# Crystals that contain selenium and their band gaps

Calculations with the unnamed code at the HSE06 level furnish the band gaps of the 16 crystals that contain selenium collected in the following table. The column giving the mean atomic mass is derived from the formula, not from the calculations.

| crystal | mean atomic mass (u) | band gap (eV) |
|---|---|---|
| Li2Se (antifluorite) | 30.95 | 3.8 |
| BeSe (zinc blende) | 43.99 | 3.5 |
| MgSe (zinc blende) | 51.64 | 3.6 |
| MgSe (F-43m) | 51.64 | 3.6 |
| MgSe (wurtzite) | 51.64 | 3.6 |
| CaSe (NiAs type) | 59.52 | 3.2 |
| KYSe2 (P4/mmm) | 71.49 | 0.8 |
| Ba2SeO (P4/mmm) | 92.41 | 2.5 |
| CdSe (wurtzite) | 95.69 | 1.6 |
| MgHgSe2 (P-4m2) | 95.71 | 1.5 |
| InSe (C2/m) | 96.90 | 1.9 |
| SnSe (Cmcm) | 98.84 | 0.6 |
| Cd2TeSe (P-4m2) | 107.85 | 1.3 |
| PbSe (Cmcm) | 143.09 | 1.7 |
| PbSe (CsCl type) | 143.09 | 0.0 |
| Pb2TeSe (R-3m) | 155.24 | 1.0 |

The band gap is largest for Li2Se, with 3.8 eV, and smallest for PbSe (CsCl type), with 0.0 eV. In most cases, the crystal with the higher mean atomic mass of a given pair is the one with the smaller band gap. Compare PbSe (Cmcm) with KYSe2: the mean atomic mass is higher for PbSe (Cmcm) (143.09 u, against 71.49 u), whereas the band gap is larger (1.7 eV, against 0.8 eV). A mean band gap of 0.9 eV is found for the 3 crystals that contain lead, and one of 2.4 eV for the remaining crystals.